**Band gaps calculated for crystals of space group C2/c**

We calculated the band gaps of 12 crystals of space group C2/c with HSE06@PBE in GPAW 26.7.0. The table gives the values. The calculations started from crystal structures that had been relaxed with r2SCAN. The mean atomic mass was derived from the formula of each crystal rather than calculated.

| crystal | mean atomic mass (u) | band gap (eV) |
|---|---|---|
| Pb3TeSe2 | 151.2 | 0.8 |
| NaSbS2 | 52.2 | 1.4 |
| K2Bi4S7 | 87.6 | 2.1 |
| K2Sb4S7 | 60.7 | 2.2 |
| K2P4S7 | 32.8 | 2.4 |
| K2As4S7 | 46.3 | 2.5 |
| Mg2SeS | 39.9 | 3.1 |
| CaC2 | 21.4 | 3.3 |
| Hf2N2O | 80.2 | 3.4 |
| Na3BS3 | 25.1 | 3.7 |
| Mg3Al2N4 | 20.3 | 4.1 |
| K2CO3 | 23.0 | 5.9 |

Across the table, the band gap was generally smaller for crystals whose mean atomic mass was higher. Against this tendency, Hf2N2O had a higher mean atomic mass than K2P4S7 (80.2 u against 32.8 u) but a band gap that was larger (3.4 eV against 2.4 eV). A further deviation appeared when Na3BS3 was compared with CaC2. The band gap of Na3BS3 came out larger (3.7 eV against 3.3 eV), although Na3BS3 had the higher mean atomic mass (25.1 u against 21.4 u). For K2P4S7 2.4 eV, K2As4S7 2.5 eV, K2Sb4S7 2.2 eV, K2Bi4S7 2.1 eV, which differed only in one element taken from further down the same group, the band gap did not rise or fall consistently. In this set, the band gap was largest for K2CO3, with 5.9 eV, and smallest for Pb3TeSe2, with 0.8 eV.